**Minimum direct gap, electron affinity and ionisation energy of films with (11-20) faces**

Calculations with HSE06@PBE, performed in GPAW, provide the minimum direct gap, electron affinity and ionisation energy of the 17 films with (11-20) faces gathered in the following table. The structures used here had previously been relaxed with LDA.

| crystal | crystal structure | film | minimum direct gap (eV) | electron affinity (eV) | ionisation energy (eV) |
|---|---|---|---|---|---|
| Li2NbBiO6(11-20) | R-3 | 5.1 Å | 2.819 | 5.14 | 7.95 |
| Al2GaP3(11-20) | P3m1 | 5.8 Å | 1.285 | 4.91 | 6.07 |
| Ga2AsP(11-20) | R3m | 5.8 Å | 1.103 | 4.73 | 5.53 |
| AlGaInAs3(11-20) | – | 8 Å, As at the surface | 2.007 | 3.77 | 5.46 |
| MgZnO2(11-20) | R-3m | 4.5 Å | 2.021 | 3.67 | 5.64 |
| ZnCdSe2(11-20) | R3m | 4.1 Å | 3.047 | 3.29 | 6.34 |
| MgCdS2(11-20) | P3m1 | 6.0 Å | 3.654 | 3.20 | 6.85 |
| SiGe3(11-20) | R3m | 11.8 Å, H-capped | 1.496 | 3.19 | 4.69 |
| Pb2SeS(11-20) | R3m | 4.2 Å | 2.422 | 2.99 | 5.20 |
| MgZnSe2(11-20) | R3m | 4.0 Å | 3.747 | 2.99 | 6.74 |
| LiBSe2(11-20) | P3m1 | 3.5 Å | 3.546 | 2.90 | 6.24 |
| NaSnP(11-20) | P6_3mc | 7.7 Å | 1.651 | 2.36 | 4.00 |
| NaYAsBr(11-20) | R3m | 12.4 Å | 2.375 | 2.23 | 4.59 |
| Na2BrCl(11-20) | R-3m | 15.9 Å | 5.284 | 1.64 | 6.92 |
| Ba2PCl(11-20) | R-3m | 4.6 Å | 1.875 | 1.46 | 3.33 |
| NaCNO(11-20) | R3m | 6.9 Å | 6.031 | 1.25 | 7.18 |
| CaHfO2F2(11-20) | R3m | 3.7 Å | 6.250 | 1.22 | 7.42 |

The largest minimum direct gap in the table belongs to CaHfO2F2(11-20) (6.250 eV), and the smallest to Ga2AsP(11-20) (1.103 eV). A higher ionisation energy generally goes along with a larger minimum direct gap in this set. Among the departures from this tendency is Al2GaP3(11-20). Its ionisation energy of 6.07 eV exceeds the 4.59 eV of NaYAsBr(11-20), whereas its minimum direct gap (1.285 eV) is smaller than the 2.375 eV found for NaYAsBr(11-20). The mean minimum direct gap is 1.478 eV among the 4 crystals that contain phosphorus and 3.438 eV among the remaining ones.